The following table holds calculated lattice parameter a and net spin moment per atom for 12 crystals of space group P-6 that contain oxygen. We run all calculations with PBE+U in VASP.

```
crystal       a (Å)  net moment per atom (μB)
LiMnBO3       8.250                      0.28
BaSr2Cr6O12   9.556                      0.86
SrInCoO4      9.636                      0.19
BaCr6Cd2O12   9.450                      0.86
BaCa2V6O12    9.482                      0.00
BaSr2Ni6O12   9.408                      0.29
SrCa2Fe6O12   9.417                      0.00
BaCrInO4      9.974                      0.14
Ba2Mn5Ge3O18  6.893                      0.54
BaCa2Co6O12   9.224                      0.00
BaCa2Fe6O12   9.495                      0.00
Sr2CaCr6O12   9.399                      0.86
```

The table places BaCrInO4 at one end of the lattice parameter a range, with 9.974 Å, and Ba2Mn5Ge3O18 at the other, with 6.893 Å. Across the table, lattice parameter a and net spin moment per atom vary without a clear pattern between them. With 9.450 Å and 9.495 Å, BaCr6Cd2O12 and BaCa2Fe6O12 hardly differ in lattice parameter a. Their net spin moments per atom, 0.86 μB and 0.00 μB, differ clearly.